For this exercise we computed the outward shift of the neighbours and maximum shift of a host atom of 10 point defects in crystals that contain indium with MACE-MPA-0, using MACE 0.3.16, and collected the results in the following table.

```
crystal       crystal structure                                                       defect  mean outward shift of neighbours (Å)  max. shift of a host atom (Å)
GaIn4SbAs4                  R3m                   As vacancy (site 3 of 4), cell of 29 atoms                                -0.479                           0.67
AlIn2As2P                  P3m1          In vacancy (next to 1 As and 3 P), cell of 23 atoms                                -0.233                           0.24
GaInAs2                    P3m1                                 Ga vacancy, cell of 35 atoms                                -0.186                           0.33
AlGaIn2SbAs3                 Pm  As-on-In antisite (next to 2 As and 2 Sb), cell of 32 atoms                                -0.066                           0.08
In2PN                       R3m                    N vacancy (site 2 of 2), cell of 31 atoms                                -0.042                           0.36
InAg6Sn                  P4/mmm  In-on-Ag antisite (next to 8 Ag and 4 In), cell of 32 atoms                                 0.039                           0.10
ScInN2                   P4/nmm                                 Sc vacancy, cell of 31 atoms                                 0.133                           0.17
AlInO3                     C2/m                    O vacancy (site 1 of 3), cell of 29 atoms                                 0.157                           0.63
InAlN2                    I-42d                                  N vacancy, cell of 31 atoms                                 0.178                           0.25
AlGaInN3                   P3m1                   Al vacancy (site 1 of 2), cell of 35 atoms                                 0.493                           0.55
```

The outward shift of the neighbours ranges from -0.479 Å for the As vacancy in GaIn4SbAs4 up to 0.493 Å for the Al vacancy in AlGaInN3. A plot of the outward shift of the neighbours against the maximum shift of a host atom would show the points scattered without a clear trend. Averaged over the 4 crystals that contain arsenic, the outward shift of the neighbours comes to -0.241 Å, compared with 0.160 Å for the rest of the table.